### Summary: gap between filled and empty levels and maximum shift of a host atom of point defects in crystals that contain oxygen

For 14 point defects in crystals that contain oxygen I computed the gap between filled and empty levels and maximum shift of a host atom with PBE in the unnamed plane-wave code. The table gives the results.

| crystal | crystal structure | defect | gap between filled and empty levels (eV) | max. shift of a host atom (Å) |
|---|---|---|---|---|
| InCuO2 | R-3m | In-on-Cu antisite, cell of 28 atoms | 0.16 | 0.195 |
| HfO2 | P2_1/c | O vacancy (4-fold site), cell of 23 atoms | 1.40 | 0.057 |
| TaNbAl2O8 | Pnc2 | Al-on-Nb antisite, cell of 48 atoms | 0.00 | 0.070 |
| MgGeO3 | C2/m | O vacancy (site 3 of 3), cell of 29 atoms | 2.38 | 0.275 |
| Ga3InCd2O8 | R-3m | In interstitial, cell of 29 atoms | 0.00 | 1.846 |
| ScGaCu2O4 | P-3m1 | Li interstitial, cell of 33 atoms | 0.00 | 0.339 |
| TaInO4 | P2/c | H interstitial, cell of 25 atoms | 0.00 | 0.228 |
| MnAl2O4 | spinel | Al vacancy, cell of 27 atoms | 0.00 | 0.346 |
| Mg2SiGeO6 | R3 | Mg-on-Ge antisite, cell of 40 atoms | 0.00 | 0.171 |
| AlInCu2O4 | P-3m1 | O vacancy (next to 3 Al and 1 Cu), cell of 31 atoms | 0.55 | 0.467 |
| Zr2N2O | P2_1/m | O vacancy, cell of 39 atoms | 0.00 | 0.502 |
| TiO2 | C222_1 | Ti vacancy, cell of 35 atoms | 0.08 | 1.231 |
| MgCoO2 | Pmn2_1 | Co vacancy, cell of 31 atoms | 0.00 | 0.365 |
| MgZn3Cd2O6 | C2 | Cd interstitial, cell of 37 atoms | 0.06 | 1.998 |

I find no clear link between the gap between filled and empty levels and the maximum shift of a host atom in this set. At the top of the range in maximum shift of a host atom is the Cd interstitial in MgZn3Cd2O6 with 1.998 Å, at the bottom the O vacancy in HfO2 with 0.057 Å.